Each row is one of 6 point defects in crystals that contain nitrogen. The columns hold substitution energy and distance to the site's neighbours. The values come from MACE-MPA-0 calculations run in MACE.

| crystal | crystal structure | defect | substitution energy (eV) | mean distance to neighbours (Å) |
|---|---|---|---|---|
| BN | – | C-doped, sheet, cell of 32 atoms | 4.32 | 1.4765 |
| Si3N4 | Fd-3m | In-doped, cell of 28 atoms | 5.37 | 2.1147 |
| YSc2N3 | Immm | Zr-doped, cell of 30 atoms | -0.86 | 2.2803 |
| KMgScN2 | P-4m2 | Bi-doped, cell of 40 atoms | 2.64 | 2.3235 |
| ScInN2 | R-3m | Mg-doped, +1.6% biaxial strain in the (0001) plane, cell of 28 atoms | -2.68 | 2.3280 |
| HfMoCN | P3m1 | Zr-doped, cell of 36 atoms | 0.22 | 2.3407 |

The substitution energies mostly run against the distances to the site's neighbours. A crystal with a larger distance to the site's neighbours usually has a lower substitution energy. In-doped Si3N4 and C-doped BN are one exception to this. The distance to the site's neighbours of In-doped Si3N4 is larger (2.1147 Å against 1.4765 Å). Its substitution energy is higher (5.37 eV against 4.32 eV).

The substitution energy ranges from -2.68 eV for Mg-doped ScInN2 to 5.37 eV for In-doped Si3N4. The 3 crystals that contain scandium have a mean substitution energy of -0.30 eV. The others have a mean of 3.30 eV. Compare Bi-doped KMgScN2 with Mg-doped ScInN2. Their distances to the site's neighbours nearly match, at 2.3235 Å and 2.3280 Å. Their substitution energies do not, at 2.64 eV and -2.68 eV. The defects carry no charge. Atoms added or removed are taken from or given to the pure elements.